Here I have collected density of states near the Fermi level, mean nearest-neighbour distance and bulk modulus for 10 crystals of space group P2/m. All values were calculated with PBE, using the unnamed plane-wave code. Some of these crystals exist only on paper, and calculations of this kind cannot show whether all of them can be made.

```
crystal,DOS within 0.2 eV of the Fermi level (states/eV per atom),mean nearest-neighbour distance (Å),bulk modulus (GPa)
WMo3N4,0.44,2.175,358.42
ReW3,0.73,2.732,316.87
NbMo5,0.53,2.725,244.17
TaVW2,0.83,2.713,243.85
TiVW2,1.24,2.661,215.53
TiTaAl8,0.53,2.790,97.93
Cu3PtSn4,0.36,2.664,86.54
Cd4Te2SeS,0.27,2.886,54.60
BaSrCd4Sb4,0.04,3.025,36.34
NaLiSn4As4,0.33,2.769,33.07
```

The highest bulk modulus in the table belongs to WMo3N4 (358.42 GPa), the lowest to NaLiSn4As4 (33.07 GPa). Crystals with a higher bulk modulus tend to have a higher density of states near the Fermi level as well, though not in every case. For WMo3N4 and TiVW2 the order is different: WMo3N4 has the higher bulk modulus (358.42 GPa versus 215.53 GPa), while its density of states near the Fermi level (0.44 states/eV per atom) is lower than that of TiVW2 (1.24 states/eV per atom).